Here are the band gap, electron affinity and ionisation energy for 8 films that contain gallium. All values were calculated with PBEsol, using GPAW 26.7.0.

```
crystal	crystal structure	film	band gap (eV)	electron affinity (eV)	ionisation energy (eV)
GaInTeS(100)	Pmn2_1	8.2 Å	0.5	4.94	5.419
GaIn2As3(100)	I-4m2	8.4 Å	0.8	4.04	4.879
Ga2Se3(010)	Cc	17.5 Å	1.3	4.11	5.372
AlGa4SbAs4(010)	Cm	4.1 Å	1.5	3.74	5.245
GaAlAs2(11-20)	P3m1	4.0 Å	1.9	3.79	5.665
LiGaSe2(110)	I-42d	10.4 Å	2.3	3.73	6.030
SrAlGaSe4(100)	P4/nbm	7.7 Å	2.4	3.75	6.113
KGaF4(100)	I-4m2	3.7 Å	4.4	3.48	7.878
```

On the whole, the electron affinity tends to be smaller where the band gap is larger. Compare Ga2Se3(010) and GaIn2As3(100): the band gap is larger for Ga2Se3(010) (1.3 eV, against 0.8 eV), but the electron affinity is larger (4.11 eV, against 4.04 eV). KGaF4(100) has the largest band gap in the table, 4.4 eV, and GaInTeS(100) the smallest, 0.5 eV.